We calculated the substitution energy and maximum gap near the Fermi level of 9 arsenic-doped crystals with PBE+D3(BJ), using Quantum ESPRESSO, and collected the results in the table.

| crystal | crystal structure | defect | substitution energy (eV) | max. gap near the Fermi level (eV) |
|---|---|---|---|---|
| In2SeS | Pm | As-doped, cell of 32 atoms | 1.8 | 0.20 |
| BiSb3Te5S | R3m | As-doped, cell of 40 atoms | 0.7 | 0.26 |
| BiSb3Te3Se3 | R3m | As-doped, cell of 30 atoms | 0.9 | 0.28 |
| Sb2S3 | R-3m | As-doped, −0.5% biaxial strain in the (0001) plane, cell of 35 atoms | 1.4 | 0.28 |
| SnS2 | P6_3mc | As-doped, cell of 24 atoms | 2.1 | 0.40 |
| Ga4Se3S | P3m1 | As-doped, cell of 32 atoms | 1.6 | 0.58 |
| Sb2Se3 | Pnma | As-doped, cell of 40 atoms | 1.2 | 0.58 |
| GaSe | R3m | As-doped, −1% biaxial strain in the (0001) plane, cell of 28 atoms | 1.4 | 0.74 |
| BiSbSe2Br2 | P2_1/m | As-doped, cell of 24 atoms | 1.5 | 0.82 |

The substitution energy ranges from 0.7 eV for As-doped BiSb3Te5S up to 2.1 eV for As-doped SnS2. There is no clear tendency between maximum gap near the Fermi level and substitution energy among these crystals. Take the 5 crystals that contain antimony. Their mean substitution energy is 1.1 eV, against 1.7 eV for the others. These are neutral defects, and their energies refer to exchange of atoms with the pure elements.